## Lattice parameter b, minimum optical phonon frequency and lattice parameter a of crystals of space group P2_1 that contain germanium

For 14 crystals of space group P2_1 that contain germanium, the lattice parameter b, minimum optical phonon frequency and lattice parameter a below were calculated with PET-OMat-S using UPET 0.3.1.

```
crystal,b (Å),min. optical phonon at Γ (cm⁻¹),a (Å)
FeCoSiGe,4.5419,148,4.534
Ni2SiGe,4.5575,88,4.648
CoPdSiGe,4.6105,95,4.659
CoRuSiGe,4.7172,129,4.664
MnPtSiGe,4.6713,85,4.670
MnFeGe2,4.7164,118,4.729
CrCoGe2,4.6754,110,4.746
IrRuSiGe,4.9041,92,4.807
CoPdGe2,4.8250,75,4.840
Ir2SiGe,4.8438,85,4.864
CoMoGe2,4.7772,99,4.897
FeMoGe2,4.8191,98,4.898
RuMoGe2,4.8811,90,4.960
PdMoGe2,4.9507,88,4.986
```

The lattice parameter b ranges from 4.5419 Å for FeCoSiGe to 4.9507 Å for PdMoGe2. Lattice parameter b and lattice parameter a tend to rise together: a larger lattice parameter b mostly means a larger lattice parameter a. The tendency fails for IrRuSiGe compared with FeMoGe2: lattice parameter b 4.9041 Å against 4.8191 Å, yet lattice parameter a 4.807 Å against 4.898 Å, so its lattice parameter a is smaller despite its larger lattice parameter b. Of the crystals, 4 contain molybdenum. Their mean lattice parameter b is 4.8570 Å, against 4.7063 Å for the rest.